For each of 11 single layers, the table gives the electron affinity, band gap and ionisation energy as calculated with rSCAN in GPAW 26.7.0. The geometries were taken from a prior relaxation with rev-vdW-DF2.

| crystal | electron affinity (eV) | band gap (eV) | ionisation energy (eV) |
|---|---|---|---|
| PbI2 | 3.711 | 2.94 | 6.6 |
| BN | 0.887 | 5.23 | 6.1 |
| Ge2PBr | 4.315 | 1.43 | 5.7 |
| WSe2 | 3.604 | 1.73 | 5.3 |
| BP | 4.268 | 1.06 | 5.3 |
| GeS | 3.330 | 1.98 | 5.3 |
| GeC | 2.756 | 2.31 | 5.1 |
| MoTe2 | 3.897 | 1.17 | 5.1 |
| WMoTe4 | 3.771 | 1.19 | 5.0 |
| Ge6Sn2Se5S3 | 3.631 | 1.26 | 4.9 |
| WTe2 | 3.632 | 1.23 | 4.9 |

A larger electron affinity mostly goes with a smaller band gap in these crystals. The trend does not hold for PbI2 relative to WSe2: electron affinity 3.711 eV against 3.604 eV, band gap 2.94 eV against 1.73 eV. The crystal with the larger electron affinity thus has the larger band gap. Of the crystals listed, BN has the largest band gap (5.23 eV) and BP the smallest (1.06 eV). Pair with matching electron affinity but differing band gap: PbI2 (3.711 eV, 2.94 eV) and WMoTe4 (3.771 eV, 1.19 eV).